For 13 crystals of space group P-3m1, the elastic constant C11, volume per atom, maximum zone-centre phonon frequency without LO shift and elastic constant C12 were calculated with PET-MAD-S 1.6 using UPET 0.3.1, and the results are collected below.

```json
[
  {"crystal": "Na2PtSi2", "C11 (GPa)": 26, "volume per atom (Å³)": 28.8, "max. phonon at Γ, no LO shift (cm⁻¹)": 659.5, "C12 (GPa)": 18.7},
  {"crystal": "InAu3Bi4", "C11 (GPa)": 84, "volume per atom (Å³)": 27.1, "max. phonon at Γ, no LO shift (cm⁻¹)": 133.9, "C12 (GPa)": 59.1},
  {"crystal": "Cd3P2", "C11 (GPa)": 84, "volume per atom (Å³)": 21.4, "max. phonon at Γ, no LO shift (cm⁻¹)": 246.7, "C12 (GPa)": 74.3},
  {"crystal": "Ba2CaF6", "C11 (GPa)": 93, "volume per atom (Å³)": 17.7, "max. phonon at Γ, no LO shift (cm⁻¹)": 378.5, "C12 (GPa)": 53.2},
  {"crystal": "ScAg3Bi2Se6", "C11 (GPa)": 98, "volume per atom (Å³)": 23.9, "max. phonon at Γ, no LO shift (cm⁻¹)": 241.8, "C12 (GPa)": 47.2},
  {"crystal": "Lu2ScAl9", "C11 (GPa)": 156, "volume per atom (Å³)": 18.0, "max. phonon at Γ, no LO shift (cm⁻¹)": 302.0, "C12 (GPa)": 38.5},
  {"crystal": "Zr4Al2CN", "C11 (GPa)": 258, "volume per atom (Å³)": 16.9, "max. phonon at Γ, no LO shift (cm⁻¹)": 586.1, "C12 (GPa)": 57.1},
  {"crystal": "Hf3CN2", "C11 (GPa)": 411, "volume per atom (Å³)": 12.0, "max. phonon at Γ, no LO shift (cm⁻¹)": 584.9, "C12 (GPa)": 108.9},
  {"crystal": "Ti2NbN3", "C11 (GPa)": 424, "volume per atom (Å³)": 9.9, "max. phonon at Γ, no LO shift (cm⁻¹)": 564.6, "C12 (GPa)": 142.1},
  {"crystal": "Ta5NbC6", "C11 (GPa)": 424, "volume per atom (Å³)": 11.1, "max. phonon at Γ, no LO shift (cm⁻¹)": 624.1, "C12 (GPa)": 133.0},
  {"crystal": "TiNb2C3", "C11 (GPa)": 451, "volume per atom (Å³)": 10.9, "max. phonon at Γ, no LO shift (cm⁻¹)": 584.5, "C12 (GPa)": 120.4},
  {"crystal": "SrHfB2C2", "C11 (GPa)": 483, "volume per atom (Å³)": 10.4, "max. phonon at Γ, no LO shift (cm⁻¹)": 868.6, "C12 (GPa)": 44.3},
  {"crystal": "TaNbN2", "C11 (GPa)": 502, "volume per atom (Å³)": 10.7, "max. phonon at Γ, no LO shift (cm⁻¹)": 667.5, "C12 (GPa)": 189.2}
]
```

TaNbN2 has the highest elastic constant C11 in the table, at 502 GPa, and Na2PtSi2 the lowest, at 26 GPa. A larger volume per atom tends to come with a lower elastic constant C11 in this table.

It does not hold for TaNbN2 and Ti2NbN3. Here the crystal with the larger volume per atom, TaNbN2 (10.7 Å³ against 9.9 Å³), is also the one whose elastic constant C11 is higher (502 GPa against 424 GPa). Averaged over the 4 crystals that contain niobium, the elastic constant C11 is 450 GPa. For the rest it is 188 GPa.